Calculated values of the density and Poisson's ratio follow for 13 crystals that contain nitrogen. The method is PBEsol, and the program is VASP 6.6.1.

```
crystal     structure  density (g/cm³)  Poisson's ratio
TaWN           P4/nmm            17.06             0.27
WN2             P-6m2            12.40             0.24
ZrHfN2           R-3m            10.68             0.25
Zr2TaC2N        P-3m1             9.41             0.22
GaCu3N          Pm-3m             7.56             0.39
NbN          wurtzite             6.90             0.40
AgPN2           I-42d             6.37             0.32
Al2GaIn3N6       P3m1             5.85             0.31
AlGaInN3           Cm             5.70             0.28
ZrSiCN         P4/mmm             5.48             0.21
NaSbN2          I-42d             4.63             0.29
LiZnN          P2_1/c             4.32             0.25
ScAl2N3         I-4m2             3.34             0.33
```

The density ranges from 3.34 g/cm³ for ScAl2N3 to 17.06 g/cm³ for TaWN. Between the density and the Poisson's ratio there is no clear relation in this data. Of the crystals in the table, 3 contain aluminium. Their mean density is 4.96 g/cm³, against 8.48 g/cm³ for the remaining ones.